Crystals that contain sulfur: density and mean nearest-neighbour distance

Using GPAW with WC, the density and mean nearest-neighbour distance were calculated for 14 crystals that contain sulfur. The table below shows what came out.

\begin{tabular}{lrr}
\hline
crystal & density (g/cm³) & mean nearest-neighbour distance (Å) \\
\hline
Mg6SeS5 (P3m1) & 2.305 & 2.4550 \\
BeSnSeS (P3m1) & 4.200 & 2.3657 \\
Mg2SeS (P-4m2) & 2.728 & 2.4869 \\
AlInHgTe2S2 (C2) & 5.512 & 2.4533 \\
HfS2 (Fd-3m) & 6.028 & 2.5363 \\
SnS2 (Fd-3m) & 4.379 & 2.5721 \\
In2CuAgS4 (I-4) & 4.926 & 2.3658 \\
MgCdS2 (R-3m) & 4.475 & 2.6330 \\
CdS (wurtzite) & 4.862 & 2.5198 \\
NbS (NiAs type) & 6.728 & 2.5524 \\
Zn3Cd3Se2S4 (P3m1) & 4.946 & 2.4151 \\
NbS (WC type) & 6.817 & 2.5032 \\
WS2 (Fd-3m) & 8.135 & 2.4166 \\
CaAl2S4 (spinel) & 2.539 & 2.4786 \\
\hline
\end{tabular}

The density and the mean nearest-neighbour distance show no clear connection in these results. The crystal with the largest mean nearest-neighbour distance is MgCdS2 (2.6330 Å), and the one with the smallest mean nearest-neighbour distance is BeSnSeS (2.3657 Å).